**Volume per atom and density of crystals that contain cobalt**

Calculated values only: volume per atom and density of 12 crystals that contain cobalt, obtained with SIESTA at the RPBE level. No calculation lies behind the mean atomic mass. It is fixed by the composition in the formula.

| crystal | structure | volume per atom (Å³) | mean atomic mass (u) | density (g/cm³) |
|---|---|---|---|---|
| CoW | Pmma | 13.344 | 121.4 | 15.105 |
| NbCo3 | Cu3Au type | 12.321 | 67.4 | 9.087 |
| Co3S4 | Fd-3m | 14.918 | 43.6 | 4.851 |
| Al4CoPt | I422 | 15.511 | 60.3 | 6.458 |
| BaCo2As2 | I4/mmm | 20.816 | 81.0 | 6.462 |
| Co2Si | antifluorite | 12.560 | 48.7 | 6.432 |
| CoAg | WC type | 15.326 | 83.4 | 9.036 |
| TaCo2Rh | P4/mmm | 13.258 | 100.4 | 12.579 |
| CoF2 | rutile | 12.624 | 32.3 | 4.250 |
| TaCoIrRu | Pmmm | 14.299 | 133.3 | 15.479 |
| Co2Ni2PtSi3 | Pm | 12.724 | 64.3 | 8.394 |
| HfNbCo4Si4 | Cmmm | 13.383 | 61.9 | 7.686 |

No clear relation between volume per atom and mean atomic mass shows up in this table. The volume per atom hardly separates CoW (13.344 Å³) from HfNbCo4Si4 (13.383 Å³), yet the mean atomic mass does: 121.4 u against 61.9 u.

Densities from RPBE are usually slightly too low, because its volumes are slightly larger than measured.